## Calculated densities of states near the Fermi level for crystals that contain cobalt

For 7 crystals that contain cobalt, the densities of states near the Fermi level were computed at the PBEsol level with FLEUR. The values are given in the table. All calculations used structures previously relaxed with r2SCAN. The mean atomic mass was not a result of the calculations but followed from the chemical formula.

```
crystal	structure	DOS within 0.2 eV of the Fermi level (states/eV per atom)	mean atomic mass (u)
Al4CoPtIr2	Cmmm	0.356	93.3
CaCo2As2	I4/mmm	0.545	61.6
TiAlCo2	P4/mmm	0.725	48.2
Al2CoNi	Heusler	0.736	42.9
Al3Co2Ag	P4/mmm	0.507	51.1
CoPdPt2Si4	Pm	0.276	83.5
CoNiAu2Sn4	P2/m	0.500	123.3
```

Among these crystals, the density of states near the Fermi level was highest for Al2CoNi, with 0.736 states/eV per atom, and lowest for CoPdPt2Si4, with 0.276 states/eV per atom. Crystals with a higher mean atomic mass mostly showed a lower density of states near the Fermi level. The comparison of CoNiAu2Sn4 with CoPdPt2Si4 ran counter to this: a mean atomic mass of 123.3 u against 83.5 u came with a density of states near the Fermi level of 0.500 states/eV per atom against 0.276 states/eV per atom, so the density of states near the Fermi level of CoNiAu2Sn4 was higher. It should be kept in mind that such calculations did not determine whether each of these crystals can be made, as some are purely hypothetical.